Properties of antimony-doped crystals: gap between filled and empty levels and maximum atomic spin moment

Calculated values of gap between filled and empty levels and maximum atomic spin moment are given below for 7 antimony-doped crystals. All calculations were performed with PBEsol in VASP.

| crystal | crystal structure | defect | gap between filled and empty levels (eV) | max. spin moment of an atom (μB) |
|---|---|---|---|---|
| CdTe | zinc blende | Sb-doped, cell of 32 atoms | 0.000 | 0.1 |
| Si2GeN4 | Cc | Sb-doped, cell of 28 atoms | 0.000 | 0.2 |
| Mg2AlAgTe4 | I-42m | Sb-doped, cell of 40 atoms | 0.084 | 0.2 |
| Mg3Al2O6 | R3m | Sb-doped, cell of 44 atoms | 0.000 | 0.2 |
| GeO2 | P4_12_12 | Sb-doped, cell of 24 atoms | 0.231 | 0.2 |
| Si3N4 | P6_3/m | Sb-doped, cell of 42 atoms | 0.111 | 0.2 |
| Mg2PN3 | Cmc2_1 | Sb-doped, cell of 48 atoms | 0.345 | 0.3 |

Where the maximum atomic spin moment is larger, the gap between filled and empty levels is usually larger too.